Calculated volume per atom and density of crystals of space group Cmmm

For 14 crystals of space group Cmmm, the volume per atom and density were calculated with SevenNet-l3i5 using SevenNet 0.13.0, and the results are collected in the table below.

<table>
<tr><th>crystal</th><th>volume per atom (Å³)</th><th>density (g/cm³)</th></tr>
<tr><td>GaCuF4</td><td>12.845</td><td>4.51</td></tr>
<tr><td>ScTaO4</td><td>12.203</td><td>6.57</td></tr>
<tr><td>Sc4Al2GaInN8</td><td>10.836</td><td>5.08</td></tr>
<tr><td>Hf3PbSe8</td><td>28.205</td><td>6.74</td></tr>
<tr><td>Al4NiPt2Ru</td><td>13.802</td><td>9.89</td></tr>
<tr><td>AlCuF4</td><td>12.509</td><td>3.68</td></tr>
<tr><td>Al6Ni5Cu</td><td>12.170</td><td>5.90</td></tr>
<tr><td>Ba3SrSi8</td><td>24.958</td><td>4.02</td></tr>
<tr><td>Al2Mo</td><td>15.248</td><td>5.44</td></tr>
<tr><td>GaAgO2</td><td>15.234</td><td>5.71</td></tr>
<tr><td>IrWO4</td><td>11.636</td><td>10.47</td></tr>
<tr><td>AgW</td><td>16.482</td><td>14.69</td></tr>
<tr><td>InCuF4</td><td>14.650</td><td>4.81</td></tr>
<tr><td>Ga4TeSeO4</td><td>13.518</td><td>6.75</td></tr>
</table>

There is no obvious connection between the density and the volume per atom of these crystals. For any crystal, the density equals the mean atomic mass over the volume per atom. When these are given in u and Å³, a factor of 1.6605 converts the ratio to g/cm³. The highest density in the table belongs to AgW, at 14.69 g/cm³, and the lowest to AlCuF4, at 3.68 g/cm³.